This table gives 13 crystals of space group Pm with their band gaps, calculated in GPAW 26.7.0 with HSE06@PBE. Structures were relaxed beforehand with PBE. The mean atomic mass is fixed by the formula and is not a result of the runs.

| crystal | band gap (eV) | mean atomic mass (u) |
|---|---|---|
| SiGePbN4 | 1.488 | 51.99 |
| InBiSb2Te4Se2 | 0.416 | 123.57 |
| Al3BN4 | 5.525 | 18.47 |
| SiGeSn2O8 | 2.941 | 38.84 |
| HfSn2N4 | 1.645 | 67.42 |
| GaInB2N4 | 3.021 | 32.77 |
| HfSi5N8 | 4.260 | 30.78 |
| SiGe3SnPbN8 | 1.706 | 48.85 |
| Mg3Zn5S8 | 3.500 | 41.02 |
| Zn8SeS7 | 2.865 | 51.65 |
| Y3AlGa3InN8 | 2.144 | 45.61 |
| KLiH2O2 | 4.777 | 13.34 |
| Li6AsPO8 | 6.385 | 17.22 |

A larger band gap generally goes with a lower mean atomic mass here, though not in every case. Al3BN4 and KLiH2O2 go against this: Al3BN4 has the larger band gap (5.525 eV against 4.777 eV) but the higher mean atomic mass (18.47 u against 13.34 u).

The 3 crystals that contain oxygen have a mean band gap of 4.701 eV, the rest 2.657 eV. Band gap is largest for Li6AsPO8 (6.385 eV) and smallest for InBiSb2Te4Se2 (0.416 eV).